Computed electron affinity, band gap and ionisation energy, films with (100) faces

This table holds the electron affinity, band gap and ionisation energy of 11 films with (100) faces, calculated with PBEsol+D3 in GPAW. I did not relax the structures with the method used for these numbers. They were relaxed with PBEsol first.

\begin{tabular}{lrrrrr}
\hline
crystal & crystal structure & film & electron affinity (eV) & band gap (eV) & ionisation energy (eV) \\
\hline
Ga3AsP2(100) & Imm2 & 5.8 Å & 4.962 & 0.286 & 5.247 \\
Al3Sb2P(100) & Imm2 & 10.5 Å & 4.541 & 0.600 & 5.141 \\
In2SeS(100) & Pmn2\_1 & 6.0 Å & 4.646 & 0.657 & 5.303 \\
AlGaS3(100) & C2/m & 7.6 Å & 5.483 & 0.657 & 6.140 \\
ZnGeN2(100) & Pna2\_1 & 8.2 Å & 4.447 & 1.202 & 5.649 \\
SnO2(100) & P4\_2/mnm & 11.9 Å & 6.564 & 1.305 & 7.869 \\
AlGaInN3(100) & P2\_1 & 9.8 Å & 4.107 & 1.378 & 5.485 \\
AlGaInAs3(100) & Imm2 & 4.1 Å & 3.756 & 1.440 & 5.196 \\
GaInO3(100) & C2/m & 19.1 Å & 5.170 & 1.612 & 6.782 \\
Ga2O3(100) & C2/m & 17.9 Å & 4.862 & 2.213 & 7.075 \\
SiGeO4(100) & P-42\_1m & 4.3 Å & 5.466 & 3.212 & 8.678 \\
\hline
\end{tabular}

As a rule in this table, a larger band gap goes together with a higher ionisation energy. An exception is AlGaInAs3(100): its band gap is larger than that of AlGaS3(100) (1.440 eV against 0.657 eV), yet its ionisation energy is lower (5.196 eV against 6.140 eV). I get the largest band gap for SiGeO4(100), at 3.212 eV, and the smallest band gap for Ga3AsP2(100), at 0.286 eV.